# Crystals that contain germanium and their net spin moment per atom and degree of spin polarisation near the Fermi level

Listed below are 18 crystals that contain germanium together with their net spin moment per atom and degree of spin polarisation near the Fermi level. These values were obtained from calculations with PBEsol performed in GPAW. The column for the mean atomic mass was determined by the formula of each compound, not by the calculations. The calculations themselves did not show that all the crystals were attainable, and some were known only as theoretical structures.

| crystal | net moment per atom (μB) | mean atomic mass (u) | degree of spin polarisation (%) |
|---|---|---|---|
| CrGe2Se3 (Immm) | 0.667 | 72.4 | 100 |
| CrGeTe2 (Pnnm) | 1.001 | 95.0 | 94 |
| VCd2Ge (P4/mmm) | 0.476 | 87.1 | 57 |
| GaCo2Pt2Ge (P-6m2) | 0.377 | 108.4 | 49 |
| MnCoNiGe (F-43m) | 1.123 | 61.3 | 44 |
| FeSiGe (Ima2) | 0.330 | 52.2 | 30 |
| Zn2CrGe2 (Imm2) | 0.364 | 65.6 | 29 |
| Co3Ge2Te2 (R-3m) | 0.077 | 82.5 | 27 |
| MnFe2NiGe2 (P3m1) | 0.924 | 61.8 | 26 |
| CoPdSiGe (P4mm) | 0.028 | 66.5 | 26 |
| VGeN2 (R-3m) | 0.223 | 37.9 | 23 |
| MnFe2PtGe2 (P3m1) | 1.107 | 84.5 | 20 |
| BeCoNiGe (F-43m) | 0.186 | 49.8 | 19 |
| V3Pd3Pt2Ge2 (P3m1) | 0.208 | 100.8 | 19 |
| TiCo2Pt2Ge (P-6m2) | 0.305 | 104.8 | 15 |
| V6NiGe (Pm-3) | 0.207 | 54.6 | 6 |
| Cr3Fe3Ge2 (Amm2) | 0.768 | 58.6 | 2 |
| CrFeIr4Ge2 (R-3m) | 0.861 | 127.7 | 1 |

The net spin moment per atom did not follow the degree of spin polarisation near the Fermi level in any recognizable way among these crystals. Of the crystals in the table, CrGe2Se3 had the highest degree of spin polarisation near the Fermi level, at 100 %, and CrFeIr4Ge2 the lowest, at 1 %.